Calculated shear modulus and entropy at 298 K for crystals of space group Cmcm

The table lists the shear modulus and entropy at 298 K of 10 crystals of space group Cmcm. I calculated all values with PET-OMAD-S in UPET 0.3.1.

<table>
<tr><th>crystal</th><th>shear modulus (GPa)</th><th>entropy at 298 K (J/(K·mol of atoms))</th></tr>
<tr><td>VAlB</td><td>159</td><td>14.08</td></tr>
<tr><td>ZrSi2</td><td>94</td><td>23.15</td></tr>
<tr><td>HfAl</td><td>82</td><td>31.10</td></tr>
<tr><td>HfPt</td><td>62</td><td>41.89</td></tr>
<tr><td>HfNi</td><td>47</td><td>36.96</td></tr>
<tr><td>CaSi</td><td>41</td><td>27.85</td></tr>
<tr><td>CaSn</td><td>22</td><td>41.00</td></tr>
<tr><td>SrSn</td><td>20</td><td>46.40</td></tr>
<tr><td>K2AgP</td><td>13</td><td>40.70</td></tr>
<tr><td>BaSn</td><td>12</td><td>51.74</td></tr>
</table>

Of the crystals in the table, BaSn has the highest entropy at 298 K, at 51.74 J/(K·mol of atoms), and VAlB has the lowest entropy at 298 K, at 14.08 J/(K·mol of atoms). Crystals with a higher shear modulus mostly have a lower entropy at 298 K. Against this trend, HfPt has an entropy at 298 K of 41.89 J/(K·mol of atoms), which is higher than the 27.85 J/(K·mol of atoms) of CaSi, although its shear modulus of 62 GPa is higher than the 41 GPa of CaSi. Averaged over the 3 crystals that contain tin, the entropy at 298 K is 46.38 J/(K·mol of atoms). For the rest it is 30.82 J/(K·mol of atoms).